Computed transverse speed of sound, longitudinal speed of sound and Poisson's ratio for crystals that contain indium

For 11 crystals that contain indium, the transverse speed of sound, longitudinal speed of sound and Poisson's ratio were calculated with PBE+D4 using CP2K and are given below.

```
crystal      structure  transverse speed of sound (km/s)  longitudinal speed of sound (km/s)  Poisson's ratio
InBi              Pmmn                              1.43                                2.84           0.3299
NaSrIn3P4        P-43m                              1.74                                4.04           0.3863
BaInIO2           Cmcm                              1.74                                3.24           0.2959
InAs              Immm                              2.02                                3.95           0.3217
In3SbP2           P3m1                              2.19                                4.13           0.3043
In2PN           Pmc2_1                              2.54                                4.94           0.3210
InP        zinc blende                              2.57                                4.77           0.2952
InP          rock salt                              2.66                                4.85           0.2853
InN        zinc blende                              2.76                                5.40           0.3238
GaInN2            P3m1                              3.27                                6.09           0.2971
InBPN             P3m1                              3.84                                6.74           0.2592
```

Among these crystals, the transverse speed of sound is highest for InBPN, at 3.84 km/s, and lowest for InBi, at 1.43 km/s. In general, the transverse speed of sound is higher where the longitudinal speed of sound is higher. NaSrIn3P4 does not follow this tendency: its longitudinal speed of sound is higher than that of InAs (4.04 km/s compared with 3.95 km/s), yet its transverse speed of sound is lower (1.74 km/s compared with 2.02 km/s).